# Calculated outward shift of the neighbours, maximum shift of a host atom and defect formation energy for palladium vacancies

This table collects calculated outward shift of the neighbours, maximum shift of a host atom and defect formation energy for 19 palladium vacancies. The method throughout is MACE-MPA-0, and the program is MACE.

```
crystal      crystal structure                                                                   defect  mean outward shift of neighbours (Å)  max. shift of a host atom (Å)  defect formation energy (eV)
Ba2PdO3                   Immm                                             Pd vacancy, cell of 29 atoms                                  0.25                          0.321                         1.093
PdTe                 NiAs type                                             Pd vacancy, cell of 31 atoms                                 -0.01                          0.139                         0.466
Pd5PtSi3                  Amm2                               Pd vacancy (site 2 of 3), cell of 35 atoms                                 -0.06                          0.246                         1.418
Ni2Pd3PtSi3               Amm2                               Pd vacancy (site 2 of 2), cell of 35 atoms                                 -0.02                          0.192                         1.602
SrPd2As2                P4/nmm                               Pd vacancy (4-fold site), cell of 29 atoms                                 -0.02                          0.110                         1.101
Pd2Rh                CdI2 type                                             Pd vacancy, cell of 26 atoms                                 -0.04                          0.046                         1.238
Pd3Pb2S2                  R-3m                                             Pd vacancy, cell of 27 atoms                                 -0.13                          0.332                         0.624
PdPt                    P4/mmm                                             Pd vacancy, cell of 31 atoms                                 -0.05                          0.078                         1.130
AuPd                      R-3m  Pd vacancy, +0.75% biaxial strain in the (0001) plane, cell of 31 atoms                                 -0.03                          0.051                         1.069
MgPd                 CsCl type                                             Pd vacancy, cell of 31 atoms                                 -0.04                          0.038                         0.098
Pd2As                    P-62m                              Pd vacancy (11-fold site), cell of 26 atoms                                 -0.01                          0.088                        -0.007
MgPd3                   I4/mmm                               Pd vacancy (site 2 of 3), cell of 31 atoms                                 -0.03                          0.059                         1.268
PdO                   P4_2/mmc                                             Pd vacancy, cell of 31 atoms                                  0.13                          0.128                         0.195
Al2Pd3                  I4/mmm                              Pd vacancy (14-fold site), cell of 24 atoms                                 -0.03                          0.072                         0.433
AlPd6BBi                   P-6                               Pd vacancy (8-fold site), cell of 26 atoms                                 -0.14                          0.252                         0.906
BaPd2              cubic Laves                                             Pd vacancy, cell of 23 atoms                                  0.04                          0.065                         0.599
Pd3Pt               Cu3Au type                                             Pd vacancy, cell of 31 atoms                                 -0.04                          0.061                         1.210
PdIrGe                  P4/nmm                                             Pd vacancy, cell of 23 atoms                                 -0.18                          0.270                         0.635
ThPd3                 P6_3/mmc                               Pd vacancy (site 1 of 2), cell of 31 atoms                                 -0.02                          0.130                         1.819
```

The largest maximum shift of a host atom in the table belongs to the Pd vacancy in Pd3Pb2S2 (0.332 Å). The smallest maximum shift of a host atom belongs to the Pd vacancy in MgPd (0.038 Å). No clear connection between the maximum shift of a host atom and the outward shift of the neighbours can be seen in these data.

Only neutral defects are included. Their energies are given for exchange of atoms with the pure elements.